**Minimum direct gaps for a set of crystals of space group R3c that contain oxygen**

Using GPAW 26.7.0 with r2SCAN, I obtained minimum direct gaps for 8 crystals of space group R3c that contain oxygen. These are listed in the table. All structures used here had first been relaxed with PBEsol. The column with the mean atomic mass comes from the formulas, not from the calculations.

| crystal | mean atomic mass (u) | minimum direct gap (eV) |
|---|---|---|
| LuYO3 | 62.37 | 4.9 |
| YInO3 | 50.34 | 3.4 |
| LiTaO3 | 47.18 | 4.3 |
| GaInO3 | 46.51 | 2.4 |
| FeSbO3 | 45.12 | 1.8 |
| YScO3 | 36.37 | 5.2 |
| LiNbO3 | 29.57 | 4.0 |
| AlGaO3 | 28.94 | 4.8 |

Within this set, the minimum direct gap does not follow the mean atomic mass in any recognizable manner. With mean atomic masses of 47.18 u and 46.51 u, LiTaO3 and GaInO3 are nearly alike in this respect, but not in minimum direct gap, which is 4.3 eV and 2.4 eV.